### Table of net spin moment per atom and density of states near the Fermi level: films with (100) faces

The table below lists the net spin moment per atom and density of states near the Fermi level of 9 films with (100) faces, calculated at the PBEsol level with FLEUR MaX-R8.1. Structural relaxation was carried out separately, with PBE, prior to these calculations.

| crystal | crystal structure | film | net moment per atom (μB) | DOS within 0.2 eV of the Fermi level (states/eV per atom) |
|---|---|---|---|---|
| Ta3V2W5(100) | – | 8 Å, V at the surface | 0.312 | 1.20 |
| Ni3Pt2(100) | – | 8 Å, Pt at the surface | 0.615 | 1.70 |
| FeNi6(100) | C2/m | 8.2 Å | 0.974 | 1.37 |
| Ni3Pd2(100) | C2/m | 11.2 Å | 0.583 | 1.71 |
| MnFeNi2(100) | I-4m2 | 7.1 Å | 1.966 | 1.05 |
| Co2Cu(100) | C2/m | 9.0 Å | 1.112 | 0.99 |
| Ni3AuPt(100) | – | 8 Å, Au at the surface | 0.508 | 1.61 |
| NiPt2Mo(100) | – | 9 Å, Ni at the surface | 0.000 | 1.17 |
| Ni2Pt(100) | Immm | 4.0 Å | 0.701 | 1.85 |

The net spin moment per atom and the density of states near the Fermi level do not appear to be related in any consistent way here. Splitting the table, the 4 crystals that contain platinum give a mean net spin moment per atom of 0.456 μB and the others 0.989 μB. The largest net spin moment per atom belongs to MnFeNi2(100) (1.966 μB) and the smallest to NiPt2Mo(100) (0.000 μB).